For 9 crystals of space group I4/mmm that contain silicon I computed the density and volume per atom with PBE. The calculations were carried out in CP2K, and the table summarizes the results. The mean atomic mass follows from the formula and does not depend on the calculations. Compared with experiment, PBE typically yields slightly larger volumes and thus slightly lower densities.

| crystal | density (g/cm³) | volume per atom (Å³) | mean atomic mass (u) |
|---|---|---|---|
| Re2Si | 16.2 | 13.65 | 134 |
| LaPt2Si2 | 10.4 | 18.62 | 117 |
| CeRu2Si2 | 7.6 | 17.37 | 80 |
| CoPt2Si6 | 7.5 | 15.09 | 69 |
| Si2Sn | 4.8 | 20.19 | 58 |
| Co3NiSi8 | 4.9 | 12.90 | 38 |
| TaSi2 | 8.9 | 14.69 | 79 |
| CaPd2Si2 | 5.8 | 17.85 | 62 |
| LuCu2Si2 | 7.7 | 15.48 | 72 |

- Crystals with a higher mean atomic mass tend to have a higher density as well, although the trend is not strict.
- I find a departure from this tendency in CeRu2Si2 and TaSi2. The mean atomic mass is 80 u for CeRu2Si2 and 79 u for TaSi2, so it is higher for CeRu2Si2, yet the density of CeRu2Si2, 7.6 g/cm³, is lower than the 8.9 g/cm³ of TaSi2.
- The volume per atom of CeRu2Si2 is 17.37 Å³, against 14.69 Å³ for TaSi2. This difference is why CeRu2Si2 is the less dense crystal, even though its atoms are the heavier ones.
- The calculated density is lowest for Si2Sn, with 4.8 g/cm³, and highest for Re2Si, with 16.2 g/cm³.